Results of a calculation of volume per atom, elastic constant C44 and elastic constant C11 for crystals of three elements

The following table gives calculated values of volume per atom, elastic constant C44 and elastic constant C11 for 6 crystals of three elements. The calculations were carried out in UPET at the PET-MAD-S 1.6 level.

```
crystal         structure  volume per atom (Å³)  C44 (GPa)  C11 (GPa)
In2TeS2            I4_1md                 31.76      13.14         39
KGeI3    cubic perovskite                 40.95       7.24         45
CdHg4S5               R3m                 26.00      10.33         73
AlAg2Pd             F-43m                 15.94      45.70        115
VSiGe                I4mm                 13.32     190.76        237
HfTa5C6             P-3m1                 11.30     205.27        439
```

The volume per atom spans a range from 11.30 Å³ for HfTa5C6 up to 40.95 Å³ for KGeI3. A general tendency emerges from the data, in that a lower elastic constant C11 is usually found in crystals with a larger volume per atom. Not all crystals follow the trend, as KGeI3 and In2TeS2 show. The volume per atom is larger for KGeI3 (40.95 Å³ versus 31.76 Å³), but the elastic constant C11 of KGeI3, 45 GPa, is higher than that of In2TeS2, 39 GPa.